We calculate the estimated Vickers hardness and volume per atom of 18 crystals of three elements with r2SCAN, using VASP 6.6.1, and collect the values in the table below.

| crystal | structure | estimated Vickers hardness (GPa) | volume per atom (Å³) |
|---|---|---|---|
| GaB3N4 | P-43m | 37.2 | 7.2 |
| InB3N4 | P-43m | 22.2 | 8.1 |
| Ga3BN4 | P-43m | 22.2 | 9.8 |
| Al3InN4 | P-43m | 15.9 | 11.6 |
| InAlN2 | Pmc2_1 | 13.0 | 12.8 |
| AlBP2 | R3m | 11.9 | 16.0 |
| GaInN2 | Cm | 11.7 | 13.4 |
| AlB2Sb3 | Imm2 | 8.9 | 21.6 |
| GaBSb2 | P-4m2 | 7.5 | 23.2 |
| Al2InP3 | Imm2 | 6.9 | 22.0 |
| Ga3SbAs2 | I-4m2 | 6.2 | 24.7 |
| In2PN | Pmc2_1 | 6.1 | 20.2 |
| Ga4Sb3P | Pmm2 | 5.9 | 26.5 |
| AlIn4P5 | I-4m2 | 5.7 | 24.6 |
| AlInAs2 | P-4m2 | 5.4 | 25.5 |
| GaInAs2 | R3m | 5.3 | 25.6 |
| AlGa2Sb3 | C222_1 | 5.1 | 29.1 |
| Al2GaSb3 | P3m1 | 5.0 | 29.3 |

Crystals with a larger volume per atom mostly have a lower estimated Vickers hardness. The tendency does not hold between GaBSb2 and In2PN: the volume per atom is 23.2 Å³ for GaBSb2 and 20.2 Å³ for In2PN, but the estimated Vickers hardness is 7.5 GPa for GaBSb2 and 6.1 GPa for In2PN, so GaBSb2 has the higher estimated Vickers hardness. Ga4Sb3P and AlInAs2 also depart from the tendency: Ga4Sb3P has the larger volume per atom (26.5 Å³ against 25.5 Å³), yet its estimated Vickers hardness is higher (5.9 GPa against 5.4 GPa). Averaged over the 7 crystals that contain nitrogen, the estimated Vickers hardness is 18.3 GPa, compared with 6.7 GPa for the rest. The highest estimated Vickers hardness belongs to GaB3N4 (37.2 GPa), the lowest to Al2GaSb3 (5.0 GPa).